r2SCAN calculations in the unnamed code supply the gap between filled and empty levels and maximum atomic spin moment for the 6 arsenic-doped crystals that contain tellurium of this table.

| crystal | crystal structure | defect | gap between filled and empty levels (eV) | max. spin moment of an atom (μB) |
|---|---|---|---|---|
| Bi4Te3S3 | – | As-doped, sheet, cell of 20 atoms | 0.00 | 0.240 |
| Ga2Te3 | I4_1md | As-doped, cell of 30 atoms | 0.31 | 0.435 |
| AlAgTe2 | I-42d | As-doped, cell of 32 atoms | 0.02 | 0.221 |
| MgTe | R3m | As-doped, cell of 42 atoms | 0.35 | 0.397 |
| Ga2Ag2Te3S | C2 | As-doped, cell of 32 atoms | 0.11 | 0.271 |
| Sr5TeSe4 | I4/m | As-doped, cell of 40 atoms | 0.48 | 0.600 |

Of the crystals listed, As-doped Sr5TeSe4 has the largest gap between filled and empty levels, at 0.48 eV, and As-doped Bi4Te3S3 the smallest, at 0.00 eV. A larger gap between filled and empty levels mostly goes with a larger maximum atomic spin moment. Compared with As-doped Bi4Te3S3, As-doped AlAgTe2 has the larger gap between filled and empty levels (0.02 eV against 0.00 eV) and still the smaller maximum atomic spin moment (0.221 μB against 0.240 μB).